**Computed volume per atom and density across crystals of space group Pmn2_1**

This page gives calculated volume per atom and density for 7 crystals of space group Pmn2_1. The calculations were done in VASP 6.6.1 at the r2SCAN level. Keep in mind that the mean atomic mass is worked out from the formula alone.

| crystal | volume per atom (Å³) | mean atomic mass (u) | density (g/cm³) |
|---|---|---|---|
| SiP2C | 14.827 | 26 | 2.857 |
| GaBAsN | 12.658 | 42 | 5.558 |
| In2PN | 20.095 | 69 | 5.673 |
| CoAsS | 14.667 | 55 | 6.261 |
| In2AsN | 21.092 | 80 | 6.270 |
| In2SbN | 22.523 | 91 | 6.735 |
| NiPdGe2 | 14.802 | 78 | 8.705 |

On the whole, the mean atomic mass and the volume per atom go up together: a higher mean atomic mass tends to come with a larger volume per atom. CoAsS and SiP2C go the other way. Although the mean atomic mass of CoAsS (55 u) is higher than that of SiP2C (26 u), the volume per atom of CoAsS (14.667 Å³) is smaller than that of SiP2C (14.827 Å³). Here is a series where one element moves down its group: In2PN 20.095 Å³, In2AsN 21.092 Å³, In2SbN 22.523 Å³. The volume per atom rises at every step.